**The effective electron mass, effective hole mass and band gap of crystals of four elements**

What follows is a table of 11 crystals of four elements with their effective electron mass, effective hole mass and band gap, each value calculated with PBEsol+D3 in SIESTA.

| crystal | electron mass (mₑ) | hole mass (mₑ) | band gap (eV) |
|---|---|---|---|
| K6ZnCdH10 (I-42m) | 0.54 | 1.633 | 3.448 |
| Al2AgAuS4 (I-4) | 0.19 | 0.652 | 1.551 |
| Zn3CdSe2S2 (Cmm2) | 0.13 | 0.300 | 1.464 |
| Cs2RbKS6 (Cm) | 0.61 | 2.257 | 1.267 |
| MgZn2CdO4 (Ima2) | 0.19 | 0.594 | 0.953 |
| Mg3Zn3SeO5 (R32) | 0.18 | 0.760 | 0.900 |
| ZnCdSn2O6 (R3) | 0.16 | 2.249 | 0.745 |
| Al2GaIn3N6 (Cm) | 0.12 | 0.287 | 0.738 |
| AlIn3Hg2Te8 (C2) | 0.08 | 0.143 | 0.693 |
| ZnCd4HgTe6 (Pm) | 0.05 | 0.126 | 0.605 |
| AlGa2In3N6 (Cm) | 0.08 | 0.210 | 0.514 |

The band gap ranges from 0.514 eV for AlGa2In3N6 up to 3.448 eV for K6ZnCdH10. The band gap follows the effective electron mass fairly well, in the sense that crystals whose effective electron mass is larger mostly have a larger band gap too. Cs2RbKS6 and Al2AgAuS4 go against the trend. With an effective electron mass of 0.61 mₑ, Cs2RbKS6 lies above Al2AgAuS4 at 0.19 mₑ, while its band gap is smaller, at 1.267 eV against 1.551 eV. If you separate out the 3 crystals that contain indium, their mean band gap is 0.648 eV, against 1.367 eV for the remaining ones.

As usual for PBEsol+D3, the calculated band gaps are likely smaller than the measured ones. These calculations do not settle whether each of these crystals can be made, and some of them exist only on paper.